Elastic constant C33, maximum zone-centre phonon frequency without LO shift, elastic constant C12 and elastic constant C44 of crystals of space group R3m

What follows is a table of 10 crystals of space group R3m. The elastic constant C33, maximum zone-centre phonon frequency without LO shift, elastic constant C12 and elastic constant C44 given for each were calculated in SevenNet with SevenNet-l3i5+D3(BJ).

| crystal | C33 (GPa) | max. phonon at Γ, no LO shift (cm⁻¹) | C12 (GPa) | C44 (GPa) |
|---|---|---|---|---|
| GaInS2 | 33.40 | 312 | 37.3 | 3.2 |
| KYI2F2 | 51.10 | 464 | 22.9 | 11.2 |
| MoS2 | 67.56 | 460 | 84.8 | 13.3 |
| RbLiBrCl | 48.69 | 275 | 20.5 | 14.1 |
| TiSi4C5 | 368.97 | 846 | 115.1 | 16.3 |
| In2CS | 140.67 | 592 | 59.5 | 18.9 |
| InBiTeSe2 | 55.43 | 170 | 40.3 | 19.3 |
| ScInCdO4 | 221.64 | 577 | 127.0 | 26.2 |
| Ga2CS | 204.64 | 603 | 90.0 | 28.6 |
| ScZnTlO4 | 191.38 | 582 | 131.9 | 39.8 |

The highest elastic constant C44 in the table belongs to ScZnTlO4 (39.8 GPa), the lowest to GaInS2 (3.2 GPa). Crystals with a higher elastic constant C44 tend to have a higher elastic constant C12 as well, though the rule is not without exceptions. One departure from the rule is found in RbLiBrCl, whose elastic constant C44 of 14.1 GPa is higher than the 3.2 GPa of GaInS2, while its elastic constant C12 of 20.5 GPa is lower than the 37.3 GPa of GaInS2. The same kind of exception appears when InBiTeSe2 is set beside MoS2. Here InBiTeSe2 has the higher elastic constant C44 (19.3 GPa, compared with 13.3 GPa), and yet its elastic constant C12 is lower (40.3 GPa, compared with 84.8 GPa).